Crystals that contain oxygen: computed mean nearest-neighbour distance, band gap, formation energy and density

For 13 crystals that contain oxygen, the mean nearest-neighbour distance, band gap, formation energy and density were calculated with PBEsol using VASP 6.6.1. The values are given below. Band gaps calculated with PBEsol are usually smaller than measured ones.

| crystal | structure | mean nearest-neighbour distance (Å) | band gap (eV) | formation energy (eV/atom) | density (g/cm³) |
|---|---|---|---|---|---|
| SrCaPb2O6 | P4/mmm | 2.276 | 0.000 | -1.62 | 7.1 |
| Cd2Bi2O7 | Fd-3m | 2.155 | 0.000 | -0.96 | 8.2 |
| MgZnO2 | P-3m1 | 2.116 | 1.873 | -2.10 | 5.3 |
| Ca2ScTaO6 | P4/mmm | 2.102 | 1.929 | -3.15 | 5.2 |
| La3AlO6 | Cmc2_1 | 2.060 | 4.187 | -3.45 | 5.9 |
| CaPd4O8 | R-3m | 2.057 | 0.000 | -0.84 | 5.5 |
| Li3TaNb2O9 | Cmmm | 2.013 | 1.790 | -2.57 | 4.8 |
| NbMo3O8 | C2/m | 1.971 | 0.000 | -2.17 | 6.4 |
| NbVCr2O8 | Pmmm | 1.927 | 0.000 | -2.32 | 5.2 |
| LiAl4Ag3O8 | C2 | 1.866 | 1.248 | -2.12 | 4.7 |
| YBO3 | cubic perovskite | 1.865 | 2.953 | -2.47 | 6.0 |
| AlSbO4 | P3_221 | 1.781 | 2.640 | -1.93 | 3.8 |
| Ba3Ge2B6O16 | P-1 | 1.601 | 4.271 | -2.58 | 4.5 |

The highest formation energy in the table is found for CaPd4O8 (-0.84 eV/atom), and the lowest formation energy for La3AlO6 (-3.45 eV/atom). Band gap and formation energy run roughly against each other: the crystals with a larger band gap mostly have a lower formation energy. An exception is found for AlSbO4 and NbVCr2O8: AlSbO4 has the larger band gap of the two (2.640 eV against 0.000 eV), yet its formation energy is higher (-1.93 eV/atom against -2.32 eV/atom).